Results for crystals that contain selenium: effective electron mass and density

We calculated the effective electron mass and density of 10 crystals that contain selenium with PBEsol, using GPAW. The results are collected in the table.

```
crystal             electron mass (mₑ)  density (g/cm³)
Zn4Te3Se (P-4m2)                 0.087              5.7
Ag3AsSe3 (R3c)                   0.379              6.8
Ba3Te2Se (P3m1)                  0.517              5.2
Ba4Y2ScSbSe10 (Cm)               0.447              5.4
CsBiSe2 (R-3m)                   0.168              6.3
BaMgSe2 (R-3m)                   0.402              4.9
Nb2Pd3Se8 (Pbam)                 0.488              6.6
LiGaSeS (P2/c)                   0.372              4.4
ZnHgSnSe4 (I-4)                  0.089              6.2
ZnCdSeS (R3m)                    0.101              5.1
```

Of the crystals in the table, Ag3AsSe3 had the highest density (6.8 g/cm³) and LiGaSeS the lowest density (4.4 g/cm³). No clear trend linked the density to the effective electron mass in this set of crystals. Taking only the 3 crystals that contain barium gave a mean density of 5.2 g/cm³. The other crystals averaged 5.9 g/cm³.